I run PBE calculations in GPAW for 13 films with (101) faces, and the table shows the resulting mean nearest-neighbour distance and density of states near the Fermi level.

| crystal | crystal structure | film | mean nearest-neighbour distance (Å) | DOS within 0.2 eV of the Fermi level (states/eV per atom) |
|---|---|---|---|---|
| NiRu(101) | – | 8 Å, Ni at the surface | 2.496 | 1.51 |
| NiAgRu2(101) | – | 8 Å, Ag at the surface | 2.551 | 1.38 |
| NiCuRu2(101) | – | 8 Å, Cu at the surface | 2.476 | 1.31 |
| Zr2Ni(101) | I4/mcm | 6.1 Å | 2.617 | 1.27 |
| AlNiRu2(101) | – | 8 Å, Al at the surface | 2.553 | 1.23 |
| Ta2Ni(101) | I4/mcm | 5.8 Å | 2.541 | 1.18 |
| PtW(101) | P4/mmm | 11.4 Å | 2.708 | 0.96 |
| SrFe2BiAs(101) | – | 8 Å, Bi at the surface | 2.569 | 0.81 |
| SrRh2Ge2(101) | I4/mmm | 3.9 Å | 2.558 | 0.77 |
| Mn2AlGa(101) | – | 9 Å, Al at the surface | 2.623 | 0.74 |
| MnGa(101) | P4/mmm | 8.7 Å | 2.636 | 0.67 |
| Mn2GaSn(101) | – | 9 Å, Sn at the surface | 2.615 | 0.63 |
| Sn(101) | I4_1/amd | 11.3 Å | 2.973 | 0.47 |

Sn(101) has the largest mean nearest-neighbour distance in the table, 2.973 Å, and NiCuRu2(101) the smallest, 2.476 Å. Crystals with a larger mean nearest-neighbour distance mostly have a lower density of states near the Fermi level, though not without exception.

PtW(101) and Mn2GaSn(101) go against this: PtW(101) has the larger mean nearest-neighbour distance (2.708 Å against 2.615 Å), yet its density of states near the Fermi level is higher, 0.96 states/eV per atom against 0.63 states/eV per atom. Compare AlNiRu2(101) and SrRh2Ge2(101). Their mean nearest-neighbour distance is nearly equal, 2.553 Å against 2.558 Å, yet the density of states near the Fermi level is 1.23 states/eV per atom for the one and 0.77 states/eV per atom for the other.